**Results for crystals that contain manganese: density of states near the Fermi level and maximum atomic spin moment**

Calculated values of density of states near the Fermi level and maximum atomic spin moment for 8 crystals that contain manganese are given below. All runs used PBE+U in VASP 6.6.1. The calculations started from structures already relaxed with PBE.

| crystal | DOS within 0.2 eV of the Fermi level (states/eV per atom) | max. spin moment of an atom (μB) |
|---|---|---|
| Mn3Co2O5 (R-3m) | 0.988 | 4.536 |
| Ba2MnCrO6 (P4/mmm) | 0.510 | 3.481 |
| Ba2MnCoO6 (P4/mmm) | 0.621 | 3.139 |
| Y2Mn2N3Cl3 (P-6m2) | 0.189 | 4.463 |
| MnO (P4_2/mmc) | 0.414 | 4.093 |
| Mn3Cu2O5 (R-3m) | 0.372 | 4.421 |
| Sc2Mn2N3Cl3 (P-6m2) | 0.159 | 4.325 |
| La2VMnO6 (P4/mmm) | 0.298 | 4.024 |

In this table, knowing the maximum atomic spin moment of a crystal said little about its density of states near the Fermi level.